The mean nearest-neighbour distance and Young's modulus of 9 crystals of space group Cm appear in the table that follows. They come from calculations with PET-MAD-S 1.6, carried out in UPET.

```
crystal      mean nearest-neighbour distance (Å)  Young's modulus (GPa)
In8Ag6BiSb                                 2.864                  17.94
Cd5Hg5Se8S2                                2.631                  37.41
In2SbP                                     2.627                  64.68
Ge3Sn2                                     2.543                  71.22
Mg5Cd3Se3S5                                2.494                  48.12
GaSi11                                     2.469                 118.78
GaIn2AsP2                                  2.450                  88.31
Ga2InAsN2                                  2.073                 147.28
ScAl3In4N8                                 1.986                 190.14
```

The Young's modulus is highest for ScAl3In4N8 (190.14 GPa) and lowest for In8Ag6BiSb (17.94 GPa). Crystals with a larger mean nearest-neighbour distance tend, on the whole, to have a lower Young's modulus. This does not hold for every pair. Although the mean nearest-neighbour distance of In2SbP (2.627 Å) is larger than that of Mg5Cd3Se3S5 (2.494 Å), the Young's modulus of In2SbP is higher: 64.68 GPa against 48.12 GPa. Compare Mg5Cd3Se3S5 and GaSi11. Their mean nearest-neighbour distances are nearly equal (2.494 Å and 2.469 Å), whereas the Young's modulus is 48.12 GPa for the one and 118.78 GPa for the other.